# How crystals that contain oxygen compare in mean nearest-neighbour distance, effective electron mass, band gap and formation energy

VASP calculations at the PBEsol level supplied the mean nearest-neighbour distance, effective electron mass, band gap and formation energy of the 10 crystals that contain oxygen collected here.

| crystal | structure | mean nearest-neighbour distance (Å) | electron mass (mₑ) | band gap (eV) | formation energy (eV/atom) |
|---|---|---|---|---|---|
| BaSrPt2O6 | P-6m2 | 2.17 | 0.9 | 1.62 | -1.5758 |
| Sr2ZrHfO6 | Cm | 2.17 | 0.6 | 3.56 | -3.4183 |
| CaZnCdO3 | P3m1 | 2.08 | 0.2 | 0.58 | -1.7375 |
| La4Al3GaO12 | R-3 | 2.01 | 1.0 | 4.13 | -3.2898 |
| MgGe3O4 | P2_1/m | 1.95 | 0.4 | 1.14 | -1.5084 |
| Li4ZrO4 | Cmcm | 1.95 | 0.7 | 4.38 | -2.4726 |
| Li2SnO3 | Cmc2_1 | 1.94 | 0.4 | 2.08 | -1.8419 |
| TaGe2BiO6 | Amm2 | 1.92 | 1.1 | 2.10 | -1.6791 |
| Zr2GeO6 | C222 | 1.84 | 0.7 | 4.58 | -2.7040 |
| KMg2BO3F2 | R32 | 1.76 | 0.6 | 4.41 | -2.8022 |

Where the band gap is larger, the formation energy is usually lower. One pair that goes against it is Zr2GeO6 and Sr2ZrHfO6. Although Zr2GeO6 has the larger band gap, 4.58 eV compared with 3.56 eV, its formation energy of -2.7040 eV/atom is higher than the -3.4183 eV/atom of Sr2ZrHfO6. BaSrPt2O6 and CaZnCdO3 break the pattern as well. At 1.62 eV, BaSrPt2O6 has the larger band gap of the two, compared with 0.58 eV for CaZnCdO3, and its formation energy is nevertheless higher, at -1.5758 eV/atom against -1.7375 eV/atom.